### Elastic constant C13 and volume per atom of crystals of three elements

Here are 12 crystals of three elements, each with its elastic constant C13 and volume per atom. The numbers come from calculations with MACE-MPA-0, run in MACE 0.3.16.

\begin{tabular}{lrrr}
\hline
crystal & structure & C13 (GPa) & volume per atom (Å³) \\
\hline
CoPtSi & P3m1 & 158 & 13.476 \\
MnCoNi6 & P4/mmm & 147 & 11.224 \\
CoNiCu & I4mm & 136 & 11.308 \\
TaGaN2 & P3m1 & 126 & 12.526 \\
Zn2AlCu5 & I4/mmm & 111 & 12.746 \\
CuScO2 & P6\_3/mmc & 96 & 13.064 \\
Ti7TaC4 & R3m & 82 & 13.344 \\
MgCd3O4 & P3m1 & 78 & 15.837 \\
CrAuTe2 & P-3m1 & 54 & 24.003 \\
Zn3GeO4 & P3m1 & 53 & 13.533 \\
GaIn2Sb3 & P-3m1 & 41 & 27.022 \\
GaAsO3 & R3m & 19 & 13.348 \\
\hline
\end{tabular}

There is a clear tendency here. The elastic constant C13 is usually lower when the volume per atom is larger. The tendency does not hold for CoPtSi and Zn2AlCu5. Of the two, CoPtSi has the larger volume per atom, at 13.476 Å³ compared with 12.746 Å³. But its elastic constant C13 of 158 GPa is higher than the 111 GPa of Zn2AlCu5. By volume per atom, CoPtSi and Zn3GeO4 are close to twins, at 13.476 Å³ and 13.533 Å³. By elastic constant C13, they are clearly apart, at 158 GPa and 53 GPa. The mean elastic constant C13 comes to 147 GPa for the 3 crystals that contain cobalt. It comes to 73 GPa for all the others.